# Density of states near the Fermi level and work function of films with (001) faces: calculated values

Using GPAW with PBE+D3, I calculated the density of states near the Fermi level and work function of 6 films with (001) faces, and these are the values. The geometries used here had been relaxed with PBEsol in advance.

```
crystal       crystal structure                     film  DOS within 0.2 eV of the Fermi level (states/eV per atom)  work function (eV)
NaTl2Ag(001)                  –   8 Å, Ag at the surface                                                        0.7               3.797
NaTl(001)                     –   8 Å, Na at the surface                                                        0.7               3.001
In2Cd(001)                 C2/m                   22.8 Å                                                        0.4               3.966
MgAg2(001)                    –  10 Å, Ag at the surface                                                        0.3               4.147
Au(001)                     fcc                    4.1 Å                                                        0.3               4.850
Ag(001)                     fcc                   16.2 Å                                                        0.3               4.272
```

The work function ranges from 3.001 eV for NaTl(001) to 4.850 eV for Au(001). Most crystals with a higher density of states near the Fermi level have a smaller work function.